We consider here 13 crystals that contain hafnium, whose band gap and mean nearest-neighbour distance were computed with PBE in the unnamed code and are listed in the table that follows.

```
crystal    structure  band gap (eV)  mean nearest-neighbour distance (Å)
NaLaHf2O6       Cmmm          2.913                                 2.18
HfGaP2F        P-6m2          0.000                                 2.36
ZrHfS4         P-4m2          0.830                                 2.54
SrHf2PbO6       Pmm2          3.333                                 2.17
Zr2HfGeO8       Amm2          2.432                                 1.97
Rb2HfI6        Fm-3m          2.147                                 3.15
ZrHfCrN3        I4mm          0.000                                 2.13
Hf3TiO8         Pmm2          2.651                                 2.00
Hf3Ge3N8         P-6          1.497                                 1.92
BaHfTi2O6     P4/mmm          0.000                                 2.09
Zr3Hf3N8        Imm2          0.745                                 2.13
Hf3TiN4         Imm2          0.000                                 2.23
HfV3O8            Pm          0.000                                 1.82
```

A mean band gap of 1.888 eV is found for the 6 crystals that contain oxygen, and one of 0.746 eV for the remaining crystals. As far as these crystals are concerned, the band gap and the mean nearest-neighbour distance seem to vary independently. These results do not show that all of the crystals can be made. Some of them have so far been described only on paper.